### Results for point defects in crystals that contain indium: outward shift of the neighbours and defect formation energy

For 16 point defects in crystals that contain indium, the following table gives the outward shift of the neighbours and defect formation energy as calculated with PET-MAD-S 1.6 in UPET 0.3.1.

```
crystal	crystal structure	defect	mean outward shift of neighbours (Å)	defect formation energy (eV)
In2CuAgTe2Se2	C2	Te vacancy, cell of 31 atoms	-0.4	1.978
AlIn4As4P	Cm	In vacancy (site 1 of 4), cell of 29 atoms	-0.3	3.940
Al3InSb2AsP	Pmm2	Al-on-In antisite, cell of 32 atoms	-0.1	-0.346
Ga2InAs3	P3m1	Ga vacancy (site 1 of 2), cell of 23 atoms	-0.1	3.686
InAs	wurtzite	As-on-In antisite, −3% biaxial strain in the (0001) plane, cell of 36 atoms	-0.1	2.491
In7Pt3	Im-3m	Pt-on-In antisite (7-fold site), cell of 40 atoms	-0.1	2.408
GaInAu	half-Heusler	In vacancy, cell of 23 atoms	-0.1	1.064
In2Pd3PCl	R3m	In-on-Cl antisite, cell of 28 atoms	-0.1	1.287
CaIn	I4/mmm	In-on-Ca antisite (12-fold site), cell of 32 atoms	-0.1	-0.006
Hf2InC	P6_3/mmc	In vacancy, cell of 31 atoms	0.0	2.570
YSc6InN8	Cmmm	In-on-Sc antisite (site 2 of 3), cell of 32 atoms	0.0	4.511
AlInSbN	P3m1	Al vacancy, cell of 35 atoms	0.1	1.882
Ti2InC	P6_3/mmc	C vacancy, cell of 31 atoms	0.1	3.583
In2AsP	I-42d	In-on-As antisite, cell of 32 atoms	0.1	2.460
In2SbAs	P-4m2	Sb-on-As antisite, cell of 32 atoms	0.1	0.314
La3In	Cu3Au type	In vacancy, cell of 31 atoms	0.2	2.349
```

The table shows no clear relation between the defect formation energy and the outward shift of the neighbours. The defect formation energy is highest for the In-on-Sc antisite in YSc6InN8, at 4.511 eV, and lowest for the Al-on-In antisite in Al3InSb2AsP, at −0.346 eV.

Each defect is neutral, and its energy counts the atoms it adds or removes against the pure elements.